# Computed values of net spin moment per atom, formation energy and mean nearest-neighbour distance for crystals that contain palladium

The following table gives 11 crystals that contain palladium together with their net spin moment per atom, formation energy and mean nearest-neighbour distance, as obtained from PBE calculations run in the unnamed plane-wave code. The mean atomic mass in the table is not a calculated result. It follows directly from the chemical formula.

| crystal | structure | mean atomic mass (u) | net moment per atom (μB) | formation energy (eV/atom) | mean nearest-neighbour distance (Å) |
|---|---|---|---|---|---|
| MgNiPd2O4 | C2/m | 44.98 | 0.0 | -1.09 | 1.951 |
| Co5Pd3Si2Ge2 | Pmm2 | 67.95 | 0.1 | -0.26 | 2.375 |
| Co2Pd2SiGe | Pm | 71.90 | 0.2 | -0.37 | 2.354 |
| Co3PdSiGe | Pm | 63.99 | 0.3 | -0.27 | 2.363 |
| NiPd | C2/m | 82.56 | 0.5 | 0.03 | 2.548 |
| Ni3Pd | Fm-3m | 70.62 | 0.5 | 0.13 | 2.514 |
| FePd3 | Pmmm | 93.78 | 1.0 | -0.08 | 2.711 |
| FeCoNiPd | P4mm | 69.97 | 1.4 | 0.01 | 2.479 |
| Fe3CoNiPd | Amm2 | 65.26 | 1.8 | 0.00 | 2.519 |
| Fe7Co4Pd3 | P4/mmm | 67.56 | 2.0 | -0.04 | 2.534 |
| MnPd | C2/m | 80.68 | 2.2 | -0.12 | 2.664 |

The mean nearest-neighbour distance follows the net spin moment per atom fairly well here. In most pairs of crystals, the one with the larger net spin moment per atom also has the larger mean nearest-neighbour distance. Look at Fe7Co4Pd3 and FePd3 to see that the rule is not strict: Fe7Co4Pd3 has a larger net spin moment per atom (2.0 μB against 1.0 μB), but a smaller mean nearest-neighbour distance (2.534 Å against 2.711 Å).